Calculations with revPBE in GPAW give the effective hole mass and minimum direct gap for each of the 6 crystals of four elements in the table. Before these calculations, the structures had been relaxed with r2SCAN.

```
crystal     structure  hole mass (mₑ)  minimum direct gap (eV)
Ga5SbAs3P          Cm            0.09                      0.5
MgCdSeS          Pmm2            0.42                      1.7
In5PS4Cl2        Amm2            0.48                      1.1
Y3BiSe2O4        Amm2            0.63                      2.2
Ti2SnPb3O9         Cm            0.65                      2.7
Li5PS4Cl2        Amm2            1.45                      3.0
```

No crystal in the table has an effective hole mass above that of Li5PS4Cl2, which is 1.45 mₑ, and none has one below that of Ga5SbAs3P, which is 0.09 mₑ. The minimum direct gap mostly follows the effective hole mass: crystals with a larger effective hole mass generally show a larger minimum direct gap. The trend does not hold for In5PS4Cl2 and MgCdSeS. Although In5PS4Cl2 has the larger effective hole mass, 0.48 mₑ compared with 0.42 mₑ, its minimum direct gap of 1.1 eV is smaller than that of MgCdSeS, 1.7 eV.